**Crystals that contain tantalum: formation energy, Young's modulus and elastic constant C12**

Listed below are 9 crystals that contain tantalum. For each, the formation energy, Young's modulus and elastic constant C12 were obtained by calculation with PBEsol in ABINIT 10.8.3.

| crystal | formation energy (eV/atom) | Young's modulus (GPa) | C12 (GPa) |
|---|---|---|---|
| Ta2PbO6 (P-31m) | -2.581 | 118.24 | 127.9 |
| TiTaCN (P4/mmm) | -1.284 | 531.03 | 233.3 |
| ZrTaCN (P4/mmm) | -1.256 | 479.14 | 245.9 |
| Hf2TaC3 (P-3m1) | -0.936 | 513.98 | 135.1 |
| HfTa2C3 (I4/mmm) | -0.814 | 540.34 | 227.8 |
| TaC (rock salt) | -0.693 | 567.83 | 128.3 |
| TaW2Mo (F-43m) | -0.114 | 332.27 | 182.2 |
| TaNbW2 (F-43m) | -0.073 | 227.94 | 184.9 |
| TaRuW2 (F-43m) | -0.037 | 323.27 | 213.9 |

Within this table, the Young's modulus and the elastic constant C12 show no clear relation. The highest elastic constant C12 in the table belongs to ZrTaCN, with 245.9 GPa, and the lowest to Ta2PbO6, with 127.9 GPa.